Films with (11-20) faces that contain arsenic: electron affinity and ionisation energy

The following table contains electron affinity and ionisation energy for 19 films with (11-20) faces that contain arsenic. The values were calculated with GPAW at the HSE06@PBE level. All crystal structures had first been relaxed with r2SCAN before the values were calculated.

```
crystal	crystal structure	film	electron affinity (eV)	ionisation energy (eV)
AlGa4As5(11-20)	R3m	8.1 Å	3.742	5.40
Ga2AsP(11-20)	R3m	11.8 Å	3.819	5.46
In3AsP2(11-20)	P3m1	6.3 Å	4.312	5.51
GaAlAs2(11-20)	R3m	10.1 Å	4.074	5.50
AlGaInAs3(11-20)	P3m1	6.2 Å	4.490	5.52
Ga3AlAs4(11-20)	P3m1	6.0 Å	4.222	5.76
PbSbAsO6(11-20)	P312	10.4 Å	4.115	8.15
Al2GaAs3(11-20)	P3m1	6.0 Å	4.687	5.68
Al2GaAsP2(11-20)	P3m1	5.9 Å	4.793	5.92
AlGaAsP(11-20)	P3m1	9.8 Å	3.628	5.68
AlGa2As3(11-20)	P3m1	8.0 Å	3.774	5.50
KAsF6(11-20)	R-3	7.4 Å	3.321	11.44
Cs4CdAsP(11-20)	R3m	12.4 Å	1.636	2.60
AlInAs2(11-20)	R3m	6.3 Å	4.467	5.53
RbAsF6(11-20)	R-3	7.6 Å	3.066	11.30
CsAsF6(11-20)	R-3	7.4 Å	2.762	11.08
AlAs(11-20)	wurtzite	6.0 Å	4.141	5.90
AlGaSbAs(11-20)	P3m1	4.2 Å	3.461	5.70
Al2GaAs2P(11-20)	P3m1	4.0 Å	3.383	6.07
```

No systematic connection is found between the electron affinity and the ionisation energy of the crystals listed. Of all entries, the ionisation energy is highest for KAsF6(11-20) (11.44 eV) and lowest for Cs4CdAsP(11-20) (2.60 eV).